Calculated effective hole mass, effective electron mass and minimum direct gap of crystals of space group Imm2

Calculated values of effective hole mass, effective electron mass and minimum direct gap are given below for 19 crystals of space group Imm2. All calculations were performed with r2SCAN in the unnamed code.

| crystal | hole mass (mₑ) | electron mass (mₑ) | minimum direct gap (eV) |
|---|---|---|---|
| BaHf2PbO6 | 1.194 | 0.43 | 4.405 |
| LuYSc2O6 | 1.154 | 0.63 | 4.018 |
| K4ZrCO6 | 3.734 | 0.59 | 3.949 |
| YScGaN3 | 0.513 | 0.39 | 2.015 |
| ZnCd2S3 | 0.372 | 0.17 | 1.770 |
| Al2Ga2InP5 | 0.316 | 0.35 | 1.742 |
| Hf3Ti3N8 | 0.700 | 0.40 | 1.209 |
| ZnCd2Se3 | 0.248 | 0.10 | 1.194 |
| ZnCd4Se5 | 0.246 | 0.10 | 1.114 |
| Cd5Se4S | 0.258 | 0.10 | 1.088 |
| Al5Sb2As3 | 0.314 | 0.33 | 1.056 |
| AlGaInAs3 | 0.147 | 0.07 | 0.965 |
| Al2GaSb2As | 0.166 | 0.17 | 0.951 |
| AlGa2SbAs2 | 0.139 | 0.07 | 0.871 |
| Ga3SbAsP | 0.122 | 0.06 | 0.683 |
| Mg2CdWSe6 | 0.479 | 0.33 | 0.535 |
| LaSc3InN5 | 0.558 | 0.49 | 0.511 |
| Cu2GeTeS2 | 0.240 | 0.26 | 0.476 |
| Ga2In3N5 | 0.158 | 0.06 | 0.454 |

The minimum direct gap ranges from 0.454 eV for Ga2In3N5 to 4.405 eV for BaHf2PbO6. In general, the minimum direct gap is larger where the effective hole mass is larger. One exception is given by LaSc3InN5 and ZnCd4Se5, with values of effective hole mass of 0.558 mₑ and 0.246 mₑ and values of minimum direct gap of 0.511 eV and 1.114 eV. Here the crystal with the larger effective hole mass, LaSc3InN5, has the smaller minimum direct gap. The 3 crystals that contain oxygen have a mean minimum direct gap of 4.124 eV, against 1.040 eV for the remaining crystals.